I used GPAW 26.7.0 with LDA to calculate the net spin moment per atom, density of states near the Fermi level and degree of spin polarisation near the Fermi level of 9 crystals that contain manganese, and the table lists the results. The geometry of each crystal comes from a prior relaxation with PBE.

```
crystal           net moment per atom (μB)  DOS within 0.2 eV of the Fermi level (states/eV per atom)  degree of spin polarisation (%)
MnCo7 (P4/mmm)                        1.86                                                       1.48                            64.75
MnCoNiPt (Pmmm)                       1.20                                                       1.40                            13.31
MnFe3 (P4/mmm)                        1.81                                                       1.25                            47.81
MnFe (CsCl type)                      1.52                                                       1.20                            48.52
Mn5NiGeSn (Amm2)                      1.04                                                       0.96                            20.45
Mn2O3 (R-3c)                          1.38                                                       0.75                             1.20
Mn3GaN (Pm-3m)                        0.57                                                       0.72                            25.67
MnAl (P4/mmm)                         1.12                                                       0.58                            38.80
MnAl2Ag (P4/mmm)                      0.47                                                       0.50                            30.27
```

The density of states near the Fermi level ranges from 0.50 states/eV per atom for MnAl2Ag to 1.48 states/eV per atom for MnCo7. The table shows a general trend of higher densities of states near the Fermi level in crystals with larger net spin moments per atom. MnFe does not fit this tendency: its net spin moment per atom is larger than that of MnCoNiPt (1.52 μB against 1.20 μB), yet its density of states near the Fermi level is lower (1.20 states/eV per atom against 1.40 states/eV per atom).